## Crystals that contain sulfur compared by band gaps

For 16 crystals that contain sulfur, the table gives band gaps. The values come from r2SCAN+rVV10 calculations that I run in VASP 6.6.1. The geometries are those relaxed with r2SCAN, a separate step with another method. Unlike the other columns, the mean atomic mass follows directly from the formula.

```
crystal     structure  band gap (eV)  mean atomic mass (u)
MgCu2S2        I4/mmm          0.358                  43.1
Ca3SeS2         P-6m2          2.280                  43.9
Nb2S5          I4/mmm          0.000                  49.4
Li2GePbS4       I-42m          2.622                  52.7
CdCu2S2        I4/mmm          0.000                  60.7
K2In2TeSO2       Pmm2          0.000                  62.4
ZrHfSn2S8        C2/m          0.684                  63.6
Pb2SO5           C2/m          3.516                  65.8
TiSn3Se4S4       C2/m          0.259                  70.7
HfSnS4            I-4          1.908                  70.9
Cd2SeS         P6_3mc          1.119                  84.0
Ge3Te2S        I4/mmm          0.000                  84.2
NbPbS2       P6_3/mmc          0.000                  91.1
Sn3Te2S        I4/mmm          0.000                 107.2
TaPbS2       P6_3/mmc          0.000                 113.1
TlAu3S2          C2/m          0.854                 143.2
```

Between the mean atomic mass and the band gap, this table shows no clear relation.